### Band gap, ionisation energy and electron affinity for a set of films that contain aluminium

Calculations with HSE06@PBE in GPAW 26.7.0 gave the band gap, ionisation energy and electron affinity of 12 films that contain aluminium, which are listed in the table. Relaxed structures were taken from prior PBE calculations.

| crystal | crystal structure | film | band gap (eV) | ionisation energy (eV) | electron affinity (eV) |
|---|---|---|---|---|---|
| AlH3(010) | Pnnm | 11.1 Å | 3.93 | 6.931 | 3.00 |
| AlBiO3(100) | C2/m | 11.8 Å | 3.66 | 6.899 | 3.24 |
| AlIn2As2P(010) | Cm | 4.2 Å | 2.46 | 5.788 | 3.33 |
| Al2CS(11-20) | P3m1 | 5.2 Å | 1.65 | 5.026 | 3.38 |
| AlGa2P3(11-20) | P3m1 | 3.9 Å | 2.78 | 6.223 | 3.44 |
| Al2InSb3(11-20) | P3m1 | 4.5 Å | 1.89 | 5.349 | 3.46 |
| AlAgO2(11-20) | R-3m | 5.8 Å | 2.76 | 6.426 | 3.67 |
| Al4As3P(010) | Cm | 8.0 Å | 1.91 | 5.865 | 3.96 |
| Al5As2P3(100) | Imm2 | 7.9 Å | 2.06 | 6.046 | 3.98 |
| Al2SeS(100) | Pmn2_1 | 5.6 Å | 1.27 | 5.401 | 4.13 |
| Al5GaAs6(10-10) | P31m | 6.1 Å | 1.55 | 5.832 | 4.28 |
| Al3AsP2(010) | Imm2 | 5.9 Å | 0.88 | 5.792 | 4.91 |

Of all entries, Al3AsP2(010) had the largest electron affinity, at 4.91 eV, and AlH3(010) the smallest, at 3.00 eV. In most pairs of crystals, the one with the larger electron affinity had the smaller band gap. Not every pair followed it. AlAgO2(11-20) had a larger electron affinity than Al2CS(11-20) (3.67 eV against 3.38 eV), but a band gap of 2.76 eV, which was larger than the 1.65 eV of Al2CS(11-20). Of the crystals in the table, 5 contain arsenic. Their mean electron affinity was 4.09 eV, against 3.47 eV for the others.